## Transverse speed of sound, lattice parameter a and elastic constant C11 of crystals of space group Im-3m that contain tungsten

For 6 crystals of space group Im-3m that contain tungsten, transverse speed of sound, lattice parameter a and elastic constant C11 were calculated with PBEsol in the unnamed code and are tabulated below.

| crystal | transverse speed of sound (km/s) | a (Å) | C11 (GPa) |
|---|---|---|---|
| TaW7 | 2.823 | 6.3331 | 536.13 |
| K3W4O12 | 4.281 | 7.7725 | 520.86 |
| V3W5 | 2.661 | 6.1577 | 455.58 |
| Nb3W5 | 2.719 | 6.3852 | 449.86 |
| Ta3W5 | 2.428 | 6.3850 | 445.79 |
| Ti3W5 | 2.127 | 6.2821 | 321.92 |

Where the transverse speed of sound is higher, the elastic constant C11 is usually higher too. The trend does not hold for K3W4O12 and TaW7: with a higher transverse speed of sound (4.281 km/s against 2.823 km/s), K3W4O12 has a lower elastic constant C11 (520.86 GPa against 536.13 GPa).

The transverse speed of sound ranges from 2.127 km/s for Ti3W5 to 4.281 km/s for K3W4O12. With only one element changing down its group, the transverse speed of sound goes up and down: V3W5 2.661 km/s, Nb3W5 2.719 km/s, Ta3W5 2.428 km/s.